Listed below are 9 point defects in crystals that contain aluminium with their defect formation energy and maximum gap near the Fermi level. The values were calculated in the unnamed code at the PBEsol level.

| crystal | crystal structure | defect | defect formation energy (eV) | max. gap near the Fermi level (eV) |
|---|---|---|---|---|
| AlN | wurtzite | N vacancy, +2.4% biaxial strain in the (0001) plane, cell of 47 atoms | 6.043 | 2.95 |
| Li3Al2GaO6 | C2/m | O vacancy (site 2 of 2), cell of 47 atoms | 5.967 | 3.65 |
| GaAlN2 | P3m1 | N vacancy (site 6 of 6), cell of 47 atoms | 3.889 | 1.87 |
| ScAlN2 | P4/mmm | N vacancy (next to 4 Al and 2 Sc), cell of 63 atoms | 3.430 | 0.32 |
| Al2GaAs2P | Cm | P-on-Ga antisite, cell of 36 atoms | 2.404 | 0.54 |
| Al2CoO4 | spinel | Co vacancy, cell of 55 atoms | 1.293 | 0.68 |
| GaAlP2 | I-42d | Ga-on-Al antisite, cell of 32 atoms | 0.334 | 1.48 |
| YAl6GaIn4N12 | P1 | Ga-on-In antisite (site 1 of 4), cell of 24 atoms | -0.990 | 1.72 |
| AlGaO3 | C2/m | Al-on-Ga antisite, cell of 30 atoms | -2.880 | 3.39 |

The highest defect formation energy in the table, 6.043 eV, was found for the N vacancy in AlN. The lowest, -2.880 eV, was found for the Al-on-Ga antisite in AlGaO3. Within this table, no clear connection was found between the defect formation energy of a crystal and its maximum gap near the Fermi level. Defect energies were for neutral defects, with atoms exchanged with the pure elements.